# Computed mean nearest-neighbour distance and surface energy for a set of films with (110) faces

Using MACE at the MACE-MPA-0 level, we calculated the mean nearest-neighbour distance and surface energy of 9 films with (110) faces. The results are tabulated below.

| crystal | crystal structure | film | mean nearest-neighbour distance (Å) | surface energy (J/m²) |
|---|---|---|---|---|
| ZrTi3N4(110) | P4/mmm | 10.8 Å | 2.085 | 1.230 |
| InN(110) | zinc blende | 8.8 Å | 2.146 | 1.294 |
| ScVMnCo(110) | P4mm | 8.3 Å | 2.431 | 1.642 |
| Cr(110) | bcc | 10.0 Å | 2.434 | 3.074 |
| AlNi(110) | CsCl type | 8.1 Å | 2.461 | 1.563 |
| Al2CuRu(110) | Cmme | 8.6 Å | 2.521 | 1.591 |
| Ti(110) | fcc | 14.3 Å | 2.821 | 1.884 |
| Nb8Au(110) | I4/mmm | 20.5 Å | 2.834 | 2.301 |
| Ta(110) | bcc | 7.0 Å | 2.840 | 2.245 |

Cr(110) tops the table for surface energy with 3.074 J/m², while ZrTi3N4(110) comes last with 1.230 J/m². As a rule, though not in every case, the surface energy is higher where the mean nearest-neighbour distance is larger. For Ti(110) and Cr(110) the pattern is reversed: Ti(110) has the larger mean nearest-neighbour distance (2.821 Å vs 2.434 Å) but the lower surface energy (1.884 J/m² vs 3.074 J/m²). A second departure from the trend is found for AlNi(110) and ScVMnCo(110). Although the mean nearest-neighbour distance of AlNi(110) is larger (2.461 Å compared with 2.431 Å), its surface energy is lower, at 1.563 J/m² against 1.642 J/m² for ScVMnCo(110). Although the mean nearest-neighbour distance of Cr(110) (2.434 Å) is close to that of AlNi(110) (2.461 Å), their surface energy differs markedly: 3.074 J/m² against 1.563 J/m².